Listed here are 8 crystals that contain gold together with their Young's modulus, bulk modulus and maximum zone-centre phonon frequency without LO shift, which were computed with MACE-MPA-0 using MACE.

\begin{tabular}{lrrrr}
\hline
crystal & structure & Young's modulus (GPa) & bulk modulus (GPa) & max. phonon at Γ, no LO shift (cm⁻¹) \\
\hline
NdAlAu & P6\_3/mmc & 85.7 & 71 & 256.5 \\
In4AgAu3O8 & Imm2 & 96.3 & 105 & 558.2 \\
Ga2AgAuO4 & P-6m2 & 138.4 & 135 & 604.0 \\
Ag2AuSn & Pm & 42.6 & 72 & 126.6 \\
NiAuSn8 & C222 & 37.2 & 54 & 159.2 \\
ZnAu2Sn2Pb & R3m & 26.2 & 50 & 129.2 \\
Zn2AgAu & P4/mmm & 53.1 & 95 & 154.3 \\
Sc3AuRu2 & P4/mmm & 142.8 & 119 & 289.4 \\
\hline
\end{tabular}

Among the entries, Ga2AgAuO4 has the highest maximum zone-centre phonon frequency without LO shift at 604.0 cm⁻¹, while Ag2AuSn has the lowest, at 126.6 cm⁻¹. There is a general tendency for the Young's modulus to be higher in crystals whose maximum zone-centre phonon frequency without LO shift is higher. The tendency does not hold for every pair. In4AgAu3O8 has the higher maximum zone-centre phonon frequency without LO shift (558.2 cm⁻¹ against 289.4 cm⁻¹ for Sc3AuRu2), yet its Young's modulus of 96.3 GPa is lower than that of Sc3AuRu2, at 142.8 GPa. Among the 3 crystals that contain tin, the maximum zone-centre phonon frequency without LO shift averages 138.3 cm⁻¹, whereas the others give a mean of 372.5 cm⁻¹.